### Computed densities of states near the Fermi level of crystals of three elements

We look at 11 crystals of three elements in this table. The densities of states near the Fermi level were calculated with LAK, using VASP 6.6.1. We did not relax the structures with the same method. That step was done with PBEsol. The column for mean atomic mass needs no calculation. The formula gives it directly.

| crystal | structure | mean atomic mass (u) | DOS within 0.2 eV of the Fermi level (states/eV per atom) |
|---|---|---|---|
| Ta6ZnNi | Pm-3 | 151.2 | 1.281 |
| LiNbF3 | P6_3/mmc | 31.4 | 1.168 |
| Ru6GeAs | R-3m | 94.2 | 1.125 |
| VRuO4 | Cmmm | 36.0 | 0.512 |
| TiWN2 | P4/mmm | 64.9 | 0.490 |
| HfTaSi | Ima2 | 129.2 | 0.485 |
| GaAlSb2 | R-3m | 85.1 | 0.484 |
| MnCr3Si4 | R3 | 40.4 | 0.480 |
| HfTiN2 | P-6m2 | 63.6 | 0.264 |
| CuPb2O3 | Immm | 87.7 | 0.130 |
| In2PN | P3m1 | 68.7 | 0.075 |

In this table, the mean atomic mass and the density of states near the Fermi level show no clear relation. The mean density of states near the Fermi level is 0.276 states/eV per atom for the 3 crystals that contain nitrogen. It is 0.708 states/eV per atom for all the others.